Below are the minimum optical phonon frequency, bulk modulus and density for 15 crystals that contain chlorine. I computed every value with PET-OMAD-S+D3(BJ) in UPET.

| crystal | min. optical phonon at Γ (cm⁻¹) | bulk modulus (GPa) | density (g/cm³) |
|---|---|---|---|
| ZrTiN2Cl2 (P2/m) | 97.67 | 65.08 | 4.347 |
| NaLiCl2 (P4/mmm) | 84.82 | 33.03 | 2.270 |
| MgCdCl4 (C2/m) | 69.21 | 25.40 | 3.473 |
| Mg2ZnCl6 (C2/m) | 68.06 | 26.16 | 2.929 |
| YScCl6 (R3) | 60.25 | 15.42 | 2.766 |
| Li5AgCl6 (C2/m) | 57.49 | 42.84 | 3.029 |
| Zn2NCl (P3m1) | 56.44 | 57.99 | 4.766 |
| Zn2NCl (R3m) | 54.87 | 58.40 | 4.772 |
| CaMg2Cl6 (C2/m) | 54.80 | 24.38 | 2.464 |
| Mg2CdCl6 (C2/m) | 45.74 | 24.91 | 3.163 |
| Zn2PCl (P3m1) | 45.38 | 45.69 | 3.933 |
| Cd3Bi2S2Cl8 (C2/m) | 20.33 | 35.69 | 4.972 |
| CsRbSn2Cl6 (P4/mmm) | -28.30 | 26.22 | 3.457 |
| Mg3Bi2S2Cl8 (C2/m) | -46.56 | 36.06 | 4.036 |
| Zn3Bi2S2Cl8 (C2/m) | -52.34 | 39.25 | 4.754 |

ZrTiN2Cl2 has the highest bulk modulus in the table (65.08 GPa), and YScCl6 has the lowest bulk modulus (15.42 GPa). The density and the bulk modulus tend to rise together in this table, although a few rows break the pattern. Compare Mg2CdCl6 and NaLiCl2. The density of Mg2CdCl6 is higher (3.163 g/cm³ against 2.270 g/cm³), and still its bulk modulus is lower (24.91 GPa against 33.03 GPa).

In the phonon table below, a negative frequency stands for an imaginary one. I read any such entry as a sign that the structure is not stable in this form.